Point defects in crystals that contain indium and their calculated distance to the site's neighbours and change in volume per atom

Calculations with MACE-MPA-0 in MACE 0.3.16 give the distance to the site's neighbours and change in volume per atom for the 6 point defects in crystals that contain indium in the table below.

| crystal | crystal structure | defect | mean distance to neighbours (Å) | change in volume (%) |
|---|---|---|---|---|
| In2CuO4 | spinel | Ge-doped, cell of 28 atoms | 1.9749 | −1.4 |
| Al5InSb6 | C222 | Hg-doped, cell of 24 atoms | 2.8172 | 1.8 |
| InSb | I-4m2 | 25% Sn, −0.8% biaxial strain in the (001) plane | 3.0971 | −0.1 |
| In2Cu2SeS3 | C2 | Ni-doped, cell of 32 atoms | 2.2944 | −0.6 |
| AlGaIn2P4 | R3m | 25% Te | 2.8530 | 8.4 |
| AlIn5As6 | Cm | P-doped, cell of 24 atoms | 2.5586 | −1.0 |

Of all the crystals in the table, AlGaIn2P4 with 25% Te has the largest change in volume per atom, 8.4 %, and Ge-doped In2CuO4 the smallest, −1.4 %. As a rule of thumb, a larger distance to the site's neighbours goes with a larger change in volume per atom in this table, with some exceptions. One exception: InSb with 25% Sn has a larger distance to the site's neighbours than Hg-doped Al5InSb6 (3.0971 Å against 2.8172 Å), while its change in volume per atom is smaller (−0.1 % against 1.8 %). The distance to the site's neighbours hardly differs between Hg-doped Al5InSb6 (2.8172 Å) and AlGaIn2P4 with 25% Te (2.8530 Å). Their changes in volume per atom, however, are quite different, 1.8 % against 8.4 %.